## Minimum direct gaps of crystals that contain lanthanum

Calculations with HSEsol, run in VASP 6.6.1, provide the minimum direct gaps of the 11 crystals that contain lanthanum listed below. All calculations start from geometries that had been relaxed with PBE. The column for mean atomic mass follows from the formula of each crystal and does not depend on the calculations.

| crystal | structure | minimum direct gap (eV) | mean atomic mass (u) |
|---|---|---|---|
| LaZnSbO | P4/nmm | 0.61 | 86 |
| NaLaTi2O6 | Cmmm | 3.40 | 35 |
| LaTi2AgO6 | P4/mmm | 3.53 | 44 |
| La2ScTaO7 | Cmmm | 4.17 | 56 |
| LaIO | P4/nmm | 4.75 | 94 |
| LaH3O3 | P6_3/m | 5.20 | 27 |
| LaScO3 | P3m1 | 5.20 | 46 |
| LaY2ScO6 | P3m1 | 5.28 | 46 |
| LaYO3 | P3m1 | 5.91 | 55 |
| LaOF | P4/nmm | 6.42 | 58 |
| LaF3 | ReO3 type | 8.81 | 49 |

In these data the minimum direct gap shows no consistent dependence on the mean atomic mass.